The table lists the density, mean nearest-neighbour distance and formation energy of 9 crystals of two elements, which we calculate with PET-MAD-S 1.6 in UPET. The mean atomic mass does not come from the calculations but follows from the formula.

| crystal | density (g/cm³) | mean nearest-neighbour distance (Å) | mean atomic mass (u) | formation energy (eV/atom) |
|---|---|---|---|---|
| NaF (P6_3/mmc) | 2.36 | 2.2333 | 21.0 | −2.901 |
| HfSi (Pnma) | 10.13 | 2.5568 | 103.3 | −0.860 |
| SrH2 (fluorite) | 3.01 | 2.5236 | 29.9 | −0.646 |
| LiHg (R-3m) | 8.80 | 2.8700 | 103.8 | −0.261 |
| PdSn4 (Ccce) | 7.97 | 2.8054 | 116.3 | −0.148 |
| W5Te8 (C2/m) | 10.33 | 2.6962 | 149.2 | 0.082 |
| PtIr3 (P6_3/mmc) | 22.02 | 2.7312 | 192.9 | 0.141 |
| MgTi (R-3m) | 3.18 | 2.9171 | 36.1 | 0.229 |
| SiSn (CsCl type) | 5.86 | 3.0010 | 73.4 | 0.676 |

The formation energy ranges from −2.901 eV/atom for NaF to 0.676 eV/atom for SiSn. Where the formation energy is higher, the mean nearest-neighbour distance is usually larger too. W5Te8 and LiHg run against this tendency: W5Te8 has the higher formation energy of the two (0.082 eV/atom against −0.261 eV/atom), yet its mean nearest-neighbour distance, 2.6962 Å, is smaller than that of LiHg, 2.8700 Å.